Calculated mean nearest-neighbour distance and shear modulus of crystals of space group R3m that contain sulfur

Below, the mean nearest-neighbour distance and shear modulus are listed for 10 crystals of space group R3m that contain sulfur. These values were obtained from calculations with MACE-MPA-0 in MACE.

```
crystal,mean nearest-neighbour distance (Å),shear modulus (GPa)
CdHgTeS,2.665,13
Al2CS,2.036,56
Be4CdTeS4,2.177,32
RbYb2TlSe2S2,2.885,7
Ga2CS,2.068,41
Sn4SeSO6,2.223,35
In2CS,2.279,15
Pb4TeSeS2,3.078,22
Mn4Te2SeS,2.596,15
CdHg4TeS4,2.623,14
```

The shear modulus is highest for Al2CS (56 GPa) and lowest for RbYb2TlSe2S2 (7 GPa). Where the mean nearest-neighbour distance is larger, the shear modulus is mostly lower. An exception is seen with Pb4TeSeS2 and CdHg4TeS4: Pb4TeSeS2 has the larger mean nearest-neighbour distance (3.078 Å against 2.623 Å), yet its shear modulus (22 GPa) is higher than that of CdHg4TeS4 (14 GPa). When one element is exchanged for heavier members of the same group, as in Al2CS 56 GPa, Ga2CS 41 GPa, In2CS 15 GPa, the shear modulus falls at each step. Averaged over the 3 crystals that contain carbon, the shear modulus comes to 37 GPa. The other crystals give a mean of 20 GPa.